### Crystals of space group P3m1: mean nearest-neighbour distance, density and minimum direct gap

This table covers 19 crystals of space group P3m1. It shows mean nearest-neighbour distance, density and minimum direct gap. These were computed with AM05, using VASP 6.6.1. The mean atomic mass does not depend on the method. It follows from the formula.

\begin{tabular}{lrrrr}
\hline
crystal & mean nearest-neighbour distance (Å) & mean atomic mass (u) & density (g/cm³) & minimum direct gap (eV) \\
\hline
Al2GaB3N6 & 1.6592 & 20.01 & 4.0 & 3.694 \\
Al4GaBN6 & 1.8106 & 22.71 & 3.8 & 3.589 \\
ScAlN2 & 1.9402 & 24.99 & 3.4 & 3.242 \\
Sc2AlN3 & 1.9919 & 26.49 & 3.4 & 2.842 \\
Al3AsP2 & 2.3843 & 36.30 & 2.8 & 2.388 \\
YAlBN3 & 1.7878 & 28.12 & 4.2 & 2.194 \\
MgZnO2 & 1.9762 & 30.42 & 4.2 & 1.804 \\
AlInAsP & 2.4387 & 61.92 & 4.2 & 1.219 \\
BaZnSe2 & 2.6224 & 90.16 & 4.5 & 1.073 \\
SnC & 2.1840 & 65.36 & 6.8 & 0.880 \\
SiGe & 2.3911 & 50.36 & 3.9 & 0.772 \\
Si3Ge & 2.3702 & 39.22 & 3.1 & 0.631 \\
Cd3Se2S & 2.5881 & 87.87 & 5.3 & 0.629 \\
CdPb2SeS2 & 2.8588 & 111.65 & 7.5 & 0.600 \\
AgSbSe2 & 2.5996 & 96.89 & 5.5 & 0.507 \\
Al2GaSb2As & 2.5614 & 73.69 & 4.5 & 0.409 \\
Si3Ge5 & 2.4156 & 55.93 & 4.2 & 0.401 \\
MgHgSe2 & 2.6110 & 95.71 & 5.7 & 0.302 \\
Cd2TeSe & 2.6953 & 107.85 & 5.7 & 0.229 \\
\hline
\end{tabular}

- There is a tendency here. A higher density mostly means a higher mean atomic mass.
- Compare Al2GaB3N6 with Al3AsP2. Al2GaB3N6 has the higher density: 4.0 g/cm³ against 2.8 g/cm³. Its mean atomic mass is lower, though: 20.01 u against 36.30 u.
- Why is Al3AsP2 less dense than Al2GaB3N6? Its atoms are heavier, but they take up more room: 21.314 Å³ per atom, against 8.303 Å³. Density is mean atomic mass divided by volume per atom. The larger volume more than makes up for the higher mass.
- CdPb2SeS2 has the highest density, at 7.5 g/cm³. Al3AsP2 has the lowest, at 2.8 g/cm³.
- 3 crystals here contain cadmium. Their mean density is 6.2 g/cm³. For the others, it is 4.3 g/cm³.